### Change in volume per atom and maximum gap near the Fermi level of point defects in crystals that contain zinc

The table lists the change in volume per atom and maximum gap near the Fermi level of 8 point defects in crystals that contain zinc, calculated with HISS in the unnamed plane-wave code.

| crystal | crystal structure | defect | change in volume (%) | max. gap near the Fermi level (eV) |
|---|---|---|---|---|
| ZnAl2O4 | spinel | Se-doped, cell of 28 atoms | 6.066 | 4.7 |
| ZnGeO3 | Pnma | P-doped, cell of 40 atoms | 4.577 | 2.5 |
| ZnS | P6_3mc | Pb-doped, cell of 32 atoms | 3.861 | 2.4 |
| TiZnO3 | R-3 | Hg-doped, cell of 40 atoms | 2.288 | 5.3 |
| Cu2ZnSnS4 | I-4 | Fe-doped, cell of 32 atoms | 0.328 | 2.1 |
| ZnTe | zinc blende | Ir-doped, cell of 32 atoms | −0.028 | 1.6 |
| Zn3Cd2Se4S | R3m | Mg-doped, cell of 40 atoms | −0.512 | 2.3 |
| ZnCuAgSnTe4 | I-4 | Ti-doped, cell of 32 atoms | −1.006 | 1.1 |

No crystal in the table exceeds the change in volume per atom of Se-doped ZnAl2O4, which is 6.066 %, and none falls below that of Ti-doped ZnCuAgSnTe4, which is −1.006 %. With some exceptions, the crystals with larger changes in volume per atom are also those with larger maximum gaps near the Fermi level.

Compare P-doped ZnGeO3 (change in volume per atom 4.577 %, maximum gap near the Fermi level 2.5 eV) with Hg-doped TiZnO3 (change in volume per atom 2.288 %, maximum gap near the Fermi level 5.3 eV). The change in volume per atom is larger for P-doped ZnGeO3, but the maximum gap near the Fermi level is smaller, contrary to the tendency. The 3 crystals that contain oxygen have a mean change in volume per atom of 4.310 %. For the others the mean is 0.529 %.